Maximum atomic spin moment and gap between filled and empty levels in point defects in crystals that contain indium

The table lists the maximum atomic spin moment and gap between filled and empty levels of 10 point defects in crystals that contain indium, all calculated with r2SCAN in VASP 6.6.1.

| crystal | crystal structure | defect | max. spin moment of an atom (μB) | gap between filled and empty levels (eV) |
|---|---|---|---|---|
| ScInO3 | R-3 | In vacancy, cell of 39 atoms | 0.597 | 0.704 |
| Li2In2SeS3 | C2 | 16.7% P | 0.361 | 0.629 |
| Cs2InAgBr6 | Fm-3m | 8.33% Se | 0.472 | 0.536 |
| Ba2YInTe5 | Cmc2_1 | Sb-doped, cell of 36 atoms | 0.273 | 0.449 |
| In2S3 | R-3c | As-doped, cell of 30 atoms | 0.321 | 0.184 |
| Ga2InCuO4 | P-6m2 | P-doped, cell of 32 atoms | 0.248 | 0.000 |
| YInO3 | R32 | In vacancy, cell of 29 atoms | 0.477 | 0.000 |
| Y3Al2InN6 | P31m | 16.7% O | 0.145 | 0.000 |
| AlIn3O6 | R3 | Hg-doped, cell of 40 atoms | 0.113 | 0.000 |
| AlGaIn2As4 | R3m | As-on-In antisite (site 1 of 2), cell of 32 atoms | 0.016 | 0.000 |

The maximum atomic spin moment ranges from 0.016 μB for the As-on-In antisite in AlGaIn2As4 to 0.597 μB for the In vacancy in ScInO3. Crystals with a larger gap between filled and empty levels mostly have a larger maximum atomic spin moment as well. Sb-doped Ba2YInTe5 and the In vacancy in YInO3 break the tendency. The gap between filled and empty levels is larger for Sb-doped Ba2YInTe5 (0.449 eV, against 0.000 eV), while the maximum atomic spin moment is smaller for Sb-doped Ba2YInTe5 (0.273 μB, against 0.477 μB). On average, the maximum atomic spin moment is 0.091 μB for the 3 crystals that contain aluminium and 0.393 μB for the others.